# C-axis Drude plasma energy and c-axis product of resistivity and mean free path of crystals of space group I-4m2 that contain silver

This table holds 7 crystals of space group I-4m2 that contain silver. For each one it gives the c-axis Drude plasma energy and c-axis product of resistivity and mean free path, as calculated with PBEsol in the unnamed code.

\begin{tabular}{lrr}
\hline
crystal & c-axis Drude plasma energy (eV) & c-axis product of resistivity and mean free path (×10⁻¹⁶ Ω m²) \\
\hline
TiAgRu2 & 3.11 & 16.974 \\
TiAlAgRu & 3.73 & 18.344 \\
InCuAg2 & 8.66 & 8.441 \\
CuAg2Sn & 5.69 & 15.452 \\
AlCuAg2 & 6.83 & 11.529 \\
InAgAu2 & 6.79 & 12.400 \\
TiGaAgRu & 4.13 & 16.454 \\
\hline
\end{tabular}

Of all crystals here, TiAlAgRu has the largest c-axis product of resistivity and mean free path. Its value is 18.344 ×10⁻¹⁶ Ω m². The smallest c-axis product of resistivity and mean free path belongs to InCuAg2, with 8.441 ×10⁻¹⁶ Ω m². The c-axis product of resistivity and mean free path and the c-axis Drude plasma energy tend to move in opposite ways. A larger c-axis product of resistivity and mean free path usually comes with a lower c-axis Drude plasma energy. Among the departures from this tendency is TiAlAgRu. Its c-axis product of resistivity and mean free path of 18.344 ×10⁻¹⁶ Ω m² exceeds the 16.974 ×10⁻¹⁶ Ω m² of TiAgRu2, whereas its c-axis Drude plasma energy (3.73 eV) is higher than the 3.11 eV found for TiAgRu2. The mean c-axis product of resistivity and mean free path is 17.257 ×10⁻¹⁶ Ω m² for the 3 crystals that contain titanium, and 11.956 ×10⁻¹⁶ Ω m² for the rest.